### Crystals that contain nickel compared by formation energy, mean nearest-neighbour distance and density of states at the Fermi level

For each of 6 crystals that contain nickel the table gives formation energy, mean nearest-neighbour distance and density of states at the Fermi level from PBE calculations run in the unnamed plane-wave code.

```
crystal         structure  formation energy (eV/atom)  mean nearest-neighbour distance (Å)  DOS at the Fermi level (states/eV per atom)
MnFe2Co2NiPdPt        R3m                       0.064                                2.523                                        1.185
Fe4Ni                C2/m                       0.066                                2.468                                        0.849
Ti3Ni3SiGe2         P-62m                      -0.711                                2.459                                        0.660
Cd4Ni3               C2/m                       0.100                                2.547                                        0.631
AlNi2As            Pmn2_1                      -0.410                                2.369                                        0.350
Ni3PtSi3Ge             Pm                      -0.490                                2.345                                        0.315
```

Crystals with a larger mean nearest-neighbour distance tend to have a higher density of states at the Fermi level. Not every pair fits. Although the mean nearest-neighbour distance of Cd4Ni3 is larger than that of Fe4Ni (2.547 Å, 2.468 Å), its density of states at the Fermi level, 0.631 states/eV per atom, is lower than the 0.849 states/eV per atom of Fe4Ni.